### Table of minimum direct gap, density, volume per atom and formation energy for crystals of three elements

The following table holds calculated values of the minimum direct gap, density, volume per atom and formation energy for 19 crystals of three elements. The calculations were done with PBEsol in Quantum ESPRESSO.

```
crystal,minimum direct gap (eV),density (g/cm³),volume per atom (Å³),formation energy (eV/atom)
BaHgTe2 (R-3m),0.2,7.15,34.42,-0.746
WMoO6 (I4/mmm),0.2,5.69,13.71,-2.041
VAuO3 (R-3),0.4,8.31,11.82,-1.424
VFeSb (half-Heusler),1.0,8.11,15.60,-0.245
CsPbI3 (Amm2),1.3,5.09,47.01,-1.188
KS3Cl (R3m),1.5,2.05,27.68,-0.379
ScAuSi (half-Heusler),1.6,7.85,19.05,-0.724
Al7AsP6 (R3m),2.2,2.57,20.77,-0.554
LiNbCl6 (R-3),2.2,2.79,23.29,-1.454
RbAgCl2 (P4/mmm),2.3,4.05,27.05,-1.042
BaHgF4 (R-3m),2.3,6.81,16.81,-2.602
PbZrO3 (Pbam),2.7,8.14,14.13,-2.562
TiSnO4 (I-4m2),2.7,5.03,12.68,-2.375
SrMgO4 (I422),2.8,4.25,11.46,-1.558
InPO4 (P3_121),3.2,4.17,13.94,-2.032
ZnSiO3 (Ibam),3.6,3.35,14.02,-2.292
LaAlO3 (R-3),4.2,5.79,12.28,-3.128
Mg2SiO4 (spinel),4.9,3.54,9.43,-2.855
Na3YCl6 (P2_1/c),5.2,2.48,24.78,-2.058
```

For WMoO6 and InPO4, the formation energy is nearly the same, -2.041 eV/atom against -2.032 eV/atom. Their minimum direct gaps, however, are clearly different, 0.2 eV against 3.2 eV. The formation energy and the minimum direct gap broadly run in opposite directions: the crystals with a higher formation energy mostly have a smaller minimum direct gap. This does not hold for Al7AsP6 and WMoO6. The formation energy of Al7AsP6 is higher (-0.554 eV/atom against -2.041 eV/atom), but its minimum direct gap is larger, at 2.2 eV against 0.2 eV.